We report here the Young's modulus, mean nearest-neighbour distance and elastic constant C11 of 12 crystals that contain yttrium. Each value comes from a PET-OMAD-S calculation run in UPET.

```
crystal    structure  Young's modulus (GPa)  mean nearest-neighbour distance (Å)  C11 (GPa)
NaYBi6        P4/mmm                   37.6                                3.448      60.99
YSn3      Cu3Au type                   26.0                                3.285      61.08
YAu2Sn       Heusler                   42.5                                2.999     100.04
Y3Si2Br        P-3m1                   77.6                                2.849      88.44
Y2Se3           R-3c                   57.2                                2.802      90.44
YGaGe          P-62m                   60.7                                2.675      94.31
Y3TlC          Pm-3m                  150.1                                2.631     169.36
YSi2          P6/mmm                   55.5                                2.581     120.82
YIn4N5          I4/m                  236.8                                2.283     282.00
YInN2         P4/nmm                  253.9                                2.274     280.77
YSc3InN5        I4mm                  314.5                                2.229     363.14
YSc2AlN4         R3m                  312.4                                2.213     373.68
```

The elastic constant C11 and the mean nearest-neighbour distance tend to move in opposite directions: a higher elastic constant C11 usually comes with a smaller mean nearest-neighbour distance. Not every pair follows the rule. For YAu2Sn the elastic constant C11 is 100.04 GPa and for Y2Se3 it is 90.44 GPa, yet the mean nearest-neighbour distance of YAu2Sn (2.999 Å) is larger than that of Y2Se3 (2.802 Å). The highest elastic constant C11 in the table belongs to YSc2AlN4, at 373.68 GPa, and the lowest to NaYBi6, at 60.99 GPa.